# Density, transverse speed of sound, Poisson's ratio and longitudinal speed of sound calculated for crystals of space group Pm

Calculations with PET-OMat-S in UPET give the density, transverse speed of sound, Poisson's ratio and longitudinal speed of sound of the 15 crystals of space group Pm listed in the table below.

```
crystal        density (g/cm³)  transverse speed of sound (km/s)  Poisson's ratio  longitudinal speed of sound (km/s)
Ir4SiGe3                 13.44                             2.336             0.32                                4.57
Ni3Pt5Si3Ge              12.71                             1.584             0.41                                4.08
In2NiCu4Ag                9.12                             1.784             0.38                                4.03
Pd3PtSi4                  8.59                             2.625             0.33                                5.17
NiPd2PtSi4                8.33                             2.653             0.33                                5.29
Nb3Co3Si2GeSn             7.41                             2.692             0.34                                5.51
ZrCu2PbTe4                6.94                             1.699             0.32                                3.31
Sn6Pb2Te2Se5S             6.26                             1.284             0.27                                2.29
Ti3PtSi4                  6.25                             2.950             0.33                                5.82
Al3Ga3In2N8               5.32                             4.160             0.26                                7.28
Ti2V2Si3Ge                5.12                             3.932             0.27                                7.05
Cs4SnPb3I12               4.81                             0.953             0.29                                1.77
AlGa2AsN2                 4.77                             3.149             0.27                                5.60
Si3GeSn2N8                4.69                             3.624             0.30                                6.80
Al6Sb4AsP                 3.82                             2.845             0.26                                5.02
```

- The density spans a range from 3.82 g/cm³ for Al6Sb4AsP up to 13.44 g/cm³ for Ir4SiGe3.
- The density tends to follow the Poisson's ratio. Crystals whose Poisson's ratio is higher mostly show a higher density, though not in every case.
- The tendency does not hold for Nb3Co3Si2GeSn and Ir4SiGe3. Here the crystal with the higher Poisson's ratio, Nb3Co3Si2GeSn (0.34 against 0.32), has the lower density: 7.41 g/cm³ against 13.44 g/cm³.
- It is useful to split the table. The 3 crystals that contain nickel average 10.05 g/cm³ in density, while the others average 6.45 g/cm³.